The lattice parameter a and minimum direct gap of 10 crystals of space group R32 were calculated with LDA, using SIESTA 5.4.2, and are collected in the table.

\begin{tabular}{lrr}
\hline
crystal & a (Å) & minimum direct gap (eV) \\
\hline
GaInO3 & 5.2707 & 1.9 \\
ScInO3 & 5.3794 & 3.1 \\
Al5InN6 & 5.7883 & 2.7 \\
AlInS3 & 6.3103 & 1.7 \\
Sc2PbB2O7 & 5.1296 & 4.2 \\
BaSc2B2O7 & 5.2147 & 4.2 \\
AlGaS3 & 6.0620 & 1.6 \\
Al5BN6 & 5.3824 & 4.0 \\
AlInO3 & 5.1771 & 2.8 \\
YInO3 & 5.5930 & 2.8 \\
\hline
\end{tabular}

The minimum direct gap tends to fall as the lattice parameter a rises. The tendency does not hold for Al5BN6 and AlInO3. Although Al5BN6 has the larger lattice parameter a of the two (5.3824 Å, 5.1771 Å), its minimum direct gap of 4.0 eV is larger than the 2.8 eV of AlInO3. BaSc2B2O7 (5.2147 Å) and AlInO3 (5.1771 Å) are close in lattice parameter a. Their minimum direct gaps, 4.2 eV and 2.8 eV, are not.